# Comparing manganese-doped crystals by maximum atomic spin moment and change in volume per atom

Below you will find 13 manganese-doped crystals. Their maximum atomic spin moment and change in volume per atom were calculated with r2SCAN, and the unnamed code was the program used.

\begin{tabular}{lrrrr}
\hline
crystal & crystal structure & defect & max. spin moment of an atom (μB) & change in volume (\%) \\
\hline
CdSe & wurtzite & Mn-doped, cell of 36 atoms & 4.457 & -0.7 \\
ZnS & P6\_3mc & Mn-doped, cell of 36 atoms & 4.321 & 0.6 \\
NiSi2 & fluorite & Mn-doped, cell of 24 atoms & 3.741 & -0.1 \\
Al3Cu2PtIr2 & Cmm2 & Mn-doped, cell of 32 atoms & 3.701 & 0.2 \\
WSi2 & I4/mmm & Mn-doped, cell of 27 atoms & 3.679 & 0.8 \\
In2Si2O7 & C2/m & Mn-doped, cell of 33 atoms & 3.512 & -1.8 \\
V2ZnO4 & I4\_1/amd & Mn-doped, cell of 28 atoms & 3.464 & 0.8 \\
Ni & fcc & Mn-doped, cell of 27 atoms & 3.433 & 0.9 \\
YGa2N3 & P3m1 & Mn-doped, cell of 24 atoms & 3.276 & 0.3 \\
NbC & rock salt & Mn-doped, cell of 32 atoms & 3.243 & -0.7 \\
GaFe3 & Cu3Au type & Mn-doped, cell of 32 atoms & 3.048 & 0.5 \\
SnO2 & P4\_2/mnm & Mn-doped, cell of 24 atoms & 2.706 & -2.9 \\
FeGe2 & I4/mcm & Mn-doped, cell of 24 atoms & 2.486 & 0.7 \\
\hline
\end{tabular}

The largest change in volume per atom belongs to Mn-doped Ni, at 0.9 %. At the other end sits Mn-doped SnO2, whose change in volume per atom of -2.9 % is the smallest in the table. A first guess might be that change in volume per atom and maximum atomic spin moment go together, but in this table they show no clear relation. The 3 crystals that contain oxygen have a mean change in volume per atom of -1.3 %. For the others, the mean is 0.2 %.